**Values of minimum direct gaps across crystals of space group R-3m that contain oxygen**

The table lists the minimum direct gaps of 14 crystals of space group R-3m that contain oxygen, calculated with LAK in VASP 6.6.1. The structures used here were obtained from an earlier relaxation with r2SCAN. The mean atomic mass requires no calculation, as the formula determines it.

\begin{tabular}{lrr}
\hline
crystal & mean atomic mass (u) & minimum direct gap (eV) \\
\hline
NaCoO2 & 28.5 & 2.3 \\
Sc3Zn2AlO8 & 30.0 & 4.1 \\
Sc3AlCd2O8 & 36.8 & 3.2 \\
Y4HfTi3O14 & 41.0 & 3.7 \\
Y4HfGe3O14 & 44.4 & 4.7 \\
Sr2HgB2O6 & 44.9 & 2.1 \\
Y4Zr3HfO14 & 46.9 & 3.6 \\
Sn2SO3 & 52.9 & 2.6 \\
Rb2PbSeSO6 & 53.2 & 3.9 \\
HfSnO4 & 60.2 & 3.6 \\
LiBiO2 & 62.0 & 2.1 \\
LuOF & 70.0 & 5.8 \\
KBiO2 & 70.0 & 2.3 \\
AgBiO2 & 87.2 & 1.5 \\
\hline
\end{tabular}

- The largest minimum direct gap belongs to LuOF (5.8 eV), the smallest to AgBiO2 (1.5 eV).
- The data give no clear link between the minimum direct gap and the mean atomic mass.
- Averaged over the 3 crystals that contain bismuth, the minimum direct gap is 2.0 eV. The remaining crystals average 3.6 eV.